### Calculated values of Fermi velocity and density of states near the Fermi level across crystals of two elements

For 8 crystals of two elements, we calculated the Fermi velocity and density of states near the Fermi level with PBE, using VASP, and the results are collected in the table below. The calculations start from structures that had already been relaxed with PBEsol. The mean atomic mass in the table is not a calculated result, but follows directly from the chemical formula.

| crystal | structure | mean Fermi velocity (×10⁵ m/s) | DOS within 0.2 eV of the Fermi level (states/eV per atom) | mean atomic mass (u) |
|---|---|---|---|---|
| YRh | CsCl type | 4.92 | 0.5 | 95.9 |
| CaGa | Cmcm | 5.30 | 0.5 | 54.9 |
| V2C | CdI2 type | 2.22 | 0.5 | 38.0 |
| FeNi3 | R-3m | 2.76 | 1.2 | 58.0 |
| CoSi2 | fluorite | 7.50 | 0.3 | 38.4 |
| VSi2 | I4/mmm | 5.06 | 0.4 | 35.7 |
| NbC | rock salt | 8.10 | 0.4 | 52.5 |
| CoPd | R-3m | 3.50 | 1.1 | 82.7 |

The density of states near the Fermi level ranges from 0.3 states/eV per atom for CoSi2 up to 1.2 states/eV per atom for FeNi3. The density of states near the Fermi level and the Fermi velocity largely run against each other, so a higher density of states near the Fermi level mostly comes with a lower Fermi velocity. An exception is CoPd: its density of states near the Fermi level is higher than that of V2C (1.1 states/eV per atom against 0.5 states/eV per atom), yet its Fermi velocity is higher (3.50 ×10⁵ m/s against 2.22 ×10⁵ m/s).